This page collects the calculated substitution energy and distance to the site's neighbours of 11 thallium-doped crystals, obtained with PET-OMat-S in UPET 0.3.1.

```json
[
  {"crystal": "MgGa2SnAs4", "crystal structure": "I-42m", "defect": "Tl-doped, cell of 32 atoms", "substitution energy (eV)": 0.9, "mean distance to neighbours (Å)": 2.715},
  {"crystal": "CdI2", "crystal structure": "–", "defect": "Tl-doped, sheet, cell of 36 atoms", "substitution energy (eV)": 0.6, "mean distance to neighbours (Å)": 3.390},
  {"crystal": "Nb2FePtSn2", "crystal structure": "I-42d", "defect": "Tl-doped, cell of 24 atoms", "substitution energy (eV)": 1.5, "mean distance to neighbours (Å)": 2.920},
  {"crystal": "PbI2", "crystal structure": "–", "defect": "Tl-doped, sheet, cell of 36 atoms", "substitution energy (eV)": 0.5, "mean distance to neighbours (Å)": 3.503},
  {"crystal": "InAg2BSe4", "crystal structure": "I-4", "defect": "Tl-doped, cell of 32 atoms", "substitution energy (eV)": 0.9, "mean distance to neighbours (Å)": 2.731},
  {"crystal": "VInCd2As4", "crystal structure": "I-4", "defect": "Tl-doped, cell of 32 atoms", "substitution energy (eV)": 0.2, "mean distance to neighbours (Å)": 2.770},
  {"crystal": "CdHg4TeSe4", "crystal structure": "Imm2", "defect": "Tl-doped, cell of 30 atoms", "substitution energy (eV)": 0.0, "mean distance to neighbours (Å)": 2.793},
  {"crystal": "SrNb2PbO6", "crystal structure": "Fm-3m", "defect": "Tl-doped, cell of 40 atoms", "substitution energy (eV)": -0.9, "mean distance to neighbours (Å)": 2.958},
  {"crystal": "BaSnO3", "crystal structure": "cubic perovskite", "defect": "Tl-doped, cell of 40 atoms", "substitution energy (eV)": 5.9, "mean distance to neighbours (Å)": 3.016},
  {"crystal": "CsRbSb2O6", "crystal structure": "Fm-3m", "defect": "Tl-doped, cell of 40 atoms", "substitution energy (eV)": 1.6, "mean distance to neighbours (Å)": 2.838},
  {"crystal": "MgCdSn2O6", "crystal structure": "R3", "defect": "Tl-doped, cell of 40 atoms", "substitution energy (eV)": 1.6, "mean distance to neighbours (Å)": 2.378}
]
```

The substitution energy says little about the distance to the site's neighbours in this set of crystals. The highest substitution energy belongs to Tl-doped BaSnO3 at 5.9 eV, the lowest substitution energy to Tl-doped SrNb2PbO6 at -0.9 eV. All defects are neutral. Their energies refer to atoms exchanged with the pure elements.